Crystals of space group P4/nmm that contain arsenic and their maximum atomic spin moment and lattice parameter a

For 8 crystals of space group P4/nmm that contain arsenic, the maximum atomic spin moment and lattice parameter a were calculated with LDA, using VASP. The results are given in the following table.

```
crystal  max. spin moment of an atom (μB)  a (Å)
CoWAs                                0.17  3.596
CoRuAs                               0.36  3.579
Cr2As                                0.87  3.453
Fe2As                                1.69  3.517
CrCoAs                               1.74  3.513
Mn2As                                1.95  3.501
MnCoAs                               2.58  3.516
NdFeAsO                              2.83  3.868
```

The lattice parameter a ranged from 3.453 Å for Cr2As to 3.868 Å for NdFeAsO. For these crystals, the lattice parameter a was not a useful guide to the maximum atomic spin moment, as the two showed no clear relation.